Calculations with GFN1-xTB in tblite 0.8.0 gave the Young's modulus and transverse speed of sound of 11 crystals that contain arsenic, which the table reports.

```
crystal	Young's modulus (GPa)	transverse speed of sound (km/s)
In7As5P2 (R3m)	44.42	1.74
In3AsP2 (Cmc2_1)	56.91	2.07
In3AsP2 (P6_3mc)	57.59	2.08
Al2Ga3InAs6 (C222)	61.37	2.19
AlGa5SbAs5 (Pm)	69.39	2.32
Al2Ga6As7P (Cm)	74.94	2.52
In4AsP3 (R-3m)	119.59	2.65
Al6SbAs4P (Cm)	73.43	2.68
Al4As3P (Amm2)	79.51	2.94
Al5GaAs3P3 (Pmm2)	86.19	3.16
B6AsP2N3 (P31m)	377.99	6.56
```

- Crystals with a higher Young's modulus tend to have a higher transverse speed of sound.
- The tendency does not hold for In4AsP3 compared with Al4As3P. Although the Young's modulus of In4AsP3 is higher, at 119.59 GPa against 79.51 GPa, its transverse speed of sound of 2.65 km/s is lower than the 2.94 km/s of Al4As3P.
- The Young's modulus is highest for B6AsP2N3, at 377.99 GPa, and lowest for In7As5P2, at 44.42 GPa.